This table gives calculated values of the formation energy, maximum zone-centre phonon frequency without LO shift, volume per atom and density for 18 crystals that contain arsenic, obtained with PET-MAD-S 1.6+D3(BJ) in UPET 0.3.1.

| crystal | structure | formation energy (eV/atom) | max. phonon at Γ, no LO shift (cm⁻¹) | volume per atom (Å³) | density (g/cm³) |
|---|---|---|---|---|---|
| LiAsH6 | R-3 | 0.3101 | 1894.52 | 8.79 | 2.077 |
| Al6SbAsP4 | Pm | -0.5707 | 440.50 | 21.92 | 3.046 |
| Al8As5P3 | R3m | -0.6351 | 465.63 | 21.68 | 3.272 |
| Al3SbAsP | Imm2 | -0.4614 | 407.50 | 23.77 | 3.593 |
| Al3SbAsP | Cm | -0.4730 | 414.25 | 23.70 | 3.603 |
| AlB7As8 | Imm2 | 0.3717 | 1006.26 | 19.39 | 3.758 |
| As4P3Br3 | Cm | -0.1174 | 375.43 | 26.00 | 4.038 |
| K4Ag2BiAs | Amm2 | -0.4638 | 206.99 | 31.60 | 4.309 |
| Ga5AsP4 | R3m | -0.4977 | 386.20 | 20.39 | 4.458 |
| AlGaInAs3 | P3m1 | -0.4466 | 369.77 | 24.30 | 4.969 |
| In3AsP2 | Imm2 | -0.3621 | 325.66 | 26.21 | 5.082 |
| GaB2AsN2 | Cm | -0.2679 | 899.79 | 9.93 | 5.413 |
| GaInAs2 | P3m1 | -0.3655 | 247.21 | 25.25 | 5.498 |
| Ga3In3Sb2As4 | Cm | -0.3070 | 246.77 | 27.13 | 5.594 |
| In5SbAs4 | I-4m2 | -0.3240 | 226.11 | 29.18 | 5.665 |
| AlGa3Bi2As2 | Cm | -0.1913 | 343.02 | 26.70 | 6.249 |
| TaGaAs2Br2 | Pm | -0.4966 | 274.19 | 23.40 | 6.628 |
| ZnHgAsI | P3m1 | -0.3180 | 249.33 | 28.91 | 6.718 |

In this set of crystals, formation energy and density appear to be unrelated. AlB7As8 has the highest formation energy in the table (0.3717 eV/atom). The lowest formation energy is found for Al8As5P3 (-0.6351 eV/atom).